Below are 15 films that contain aluminium. For each one the table gives the mean nearest-neighbour distance and surface energy, as calculated with SevenNet-l3i5 in SevenNet 0.13.0.

```
crystal           crystal structure    film  mean nearest-neighbour distance (Å)  surface energy (J/m²)
Ti3Al2Cu(001)                  P2/m  20.4 Å                                 2.70                   1.40
AlFe(110)                 CsCl type   8.1 Å                                 2.47                   1.60
AlCo(001)                     P2_13   4.6 Å                                 2.35                   1.78
AlGa2As2P(11-20)               P3m1   8.0 Å                                 2.40                   0.64
TaAl2Ni(100)                  I-4m2   5.6 Å                                 2.62                   1.89
Al3Ir(11-20)                   R-3m   4.3 Å                                 2.54                   1.34
Al2Cu(110)             antifluorite   8.1 Å                                 2.49                   1.19
TiTaAl4(010)                   Amm2   5.8 Å                                 2.76                   1.68
TaMn2Al(110)                Heusler   4.2 Å                                 2.50                   2.10
AlGa2As3(010)                  Imm2  18.1 Å                                 2.47                   0.53
AlGaInAs3(11-20)               P3m1   4.2 Å                                 2.48                   0.43
AlGaO3(11-20)                   R3c   4.9 Å                                 1.85                   1.44
Al2Ru(100)                     Fddd   8.2 Å                                 2.49                   1.88
HfAlPd(110)            half-Heusler  10.9 Å                                 2.63                   1.41
Al2CoNi(110)                 P4/mmm   6.0 Å                                 2.44                   1.61
```

Of all entries, TiTaAl4(010) has the largest mean nearest-neighbour distance at 2.76 Å, and AlGaO3(11-20) has the smallest mean nearest-neighbour distance at 1.85 Å. Knowing the surface energy of a crystal in this set tells you little about its mean nearest-neighbour distance.